Using VASP 6.6.1, the ionisation energy, band gap and electron affinity of the 9 films that contain magnesium collected in this table were computed with rSCAN. Before these calculations, the structures had been relaxed with r2SCAN.

| crystal | crystal structure | film | ionisation energy (eV) | band gap (eV) | electron affinity (eV) |
|---|---|---|---|---|---|
| MgO(001) | rock salt | 6.3 Å | 5.53 | 4.119 | 1.415 |
| MgHf2O5(001) | Cmcm | 10.4 Å | 5.71 | 4.125 | 1.584 |
| Mg3Se2S(11-20) | P3m1 | 4.1 Å | 6.40 | 3.296 | 3.107 |
| MgSe(110) | zinc blende | 8.4 Å | 6.57 | 3.345 | 3.222 |
| Mg2Ge(110) | antifluorite | 13.5 Å | 4.06 | 0.622 | 3.440 |
| Mg2Si(311) | antifluorite | 22.9 Å | 3.90 | 0.191 | 3.711 |
| Mg5Te3Se2(100) | C2/m | 18.3 Å | 5.41 | 1.619 | 3.793 |
| CaMg2Sb2(10-11) | P-3m1 | 14.2 Å | 5.19 | 1.175 | 4.013 |
| MgSnAs2(110) | I-42d | 10.8 Å | 5.46 | 1.052 | 4.404 |

The smallest band gap is found for Mg2Si(311) (0.191 eV), the largest band gap for MgHf2O5(001) (4.125 eV). There is a general tendency for the band gap to be larger where the ionisation energy is higher. An exception is Mg3Se2S(11-20): its ionisation energy (6.40 eV) is higher than that of MgO(001) (5.53 eV), yet its band gap, 3.296 eV, is smaller than that of MgO(001) (4.119 eV). The crystals MgO(001) and MgSnAs2(110) have almost the same ionisation energy, 5.53 eV and 5.46 eV, but clearly different values of band gap, 4.119 eV and 1.052 eV.